### Calculated density of states near the Fermi level, maximum atomic spin moment and degree of spin polarisation near the Fermi level of crystals that contain indium

This table shows the density of states near the Fermi level, maximum atomic spin moment and degree of spin polarisation near the Fermi level of 11 crystals that contain indium. None of the values is measured: all were calculated in VASP with LAK. Before these calculations, the structures had been relaxed with another method, PBEsol.

| crystal | DOS within 0.2 eV of the Fermi level (states/eV per atom) | max. spin moment of an atom (μB) | degree of spin polarisation (%) |
|---|---|---|---|
| In2CoCu (P4/mmm) | 0.386 | 1.259 | 45.9 |
| VInO3 (R3c) | 0.074 | 1.838 | 100.0 |
| GdScIn (P6_3/mmc) | 0.859 | 6.904 | 86.7 |
| InCo3NiCu3 (P-6m2) | 0.704 | 1.938 | 63.6 |
| InFe2P (P2_1) | 0.398 | 2.447 | 15.4 |
| Cr2InCuSe6 (R3) | 0.374 | 2.947 | 60.0 |
| In8CdFe (C222) | 0.428 | 2.538 | 19.1 |
| SmIn5Rh (P4/mmm) | 0.768 | 5.284 | 61.8 |
| GdIn5Rh (P4/mmm) | 0.268 | 6.788 | 3.5 |
| InFeMo (I4mm) | 0.511 | 2.429 | 20.9 |
| ScMn2InO6 (P-3m1) | 0.079 | 3.738 | 100.0 |

Knowing the density of states near the Fermi level of a crystal here tells us little about its maximum atomic spin moment. Of all the crystals listed, GdScIn has the largest maximum atomic spin moment, at 6.904 μB. The smallest maximum atomic spin moment belongs to In2CoCu, at 1.259 μB.